Formation energy and density of states near the Fermi level for a set of crystals that contain ruthenium

Using VASP 6.6.1 at the PBE level, we obtained the formation energy and density of states near the Fermi level of 11 crystals that contain ruthenium, as listed below. Mean atomic masses were taken from the formulas and are not results of the calculations.

```
crystal             formation energy (eV/atom)  mean atomic mass (u)  DOS within 0.2 eV of the Fermi level (states/eV per atom)
Ru2N (R-3m)                               0.54                  72.0                                                        1.1
RuMoN2 (P-6m2)                            0.21                  56.3                                                        0.8
Ru3Mo2 (R-3m)                             0.14                  99.0                                                        1.2
NiRu3 (P-6m2)                             0.06                  90.5                                                        1.0
Zn4CuRu (P6/mmm)                         -0.02                  71.0                                                        0.4
Mn3Ru3Ge2 (Amm2)                         -0.03                  76.7                                                        0.9
NbAlAgRu (F-43m)                         -0.10                  82.2                                                        1.0
TiRuC (P-62m)                            -0.30                  53.6                                                        0.6
Al2CuRu (P4/mmm)                         -0.51                  54.6                                                        0.3
Ti2TaRu3Ge3 (Amm2)                       -0.52                  88.6                                                        0.6
PdPt2RuSi4 (Pm)                          -0.66                  88.7                                                        0.3
```

Across the table, formation energy and density of states near the Fermi level broadly rise together. For RuMoN2 and NbAlAgRu, the trend does not hold: the formation energy is 0.21 eV/atom for RuMoN2 and -0.10 eV/atom for NbAlAgRu, whereas the density of states near the Fermi level is 0.8 states/eV per atom and 1.0 states/eV per atom, respectively, so the density of states near the Fermi level of RuMoN2 is lower. Among the crystals listed, the highest formation energy is found for Ru2N, at 0.54 eV/atom, while PdPt2RuSi4 has the lowest, at -0.66 eV/atom.